The following table contains calculated band gap and volume per atom for 14 crystals of space group C2/c. The calculations used rVV10 as implemented in the unnamed plane-wave code.

```
crystal,band gap (eV),volume per atom (Å³)
CI4,0.71,37.212
CBr4,2.34,28.494
CCl4,3.95,23.843
N,7.14,19.893
FeC5O5,3.36,15.151
PdSe2O5,0.82,14.804
GeF4,5.04,14.275
PbF4,1.20,13.060
HgH3CSO3,2.70,12.665
CF4,9.01,12.562
ZnWO4,3.07,12.395
ZnMoO4,2.54,12.316
SnF4,2.74,11.985
H8C14N,1.45,9.988
```

The values show no systematic dependence of the band gap on the volume per atom. The volume per atom is largest for CI4, at 37.212 Å³, and smallest for H8C14N, at 9.988 Å³. The volume per atom of HgH3CSO3 (12.665 Å³) is close to that of CF4 (12.562 Å³). Their band gap, however, differs clearly, at 2.70 eV and 9.01 eV.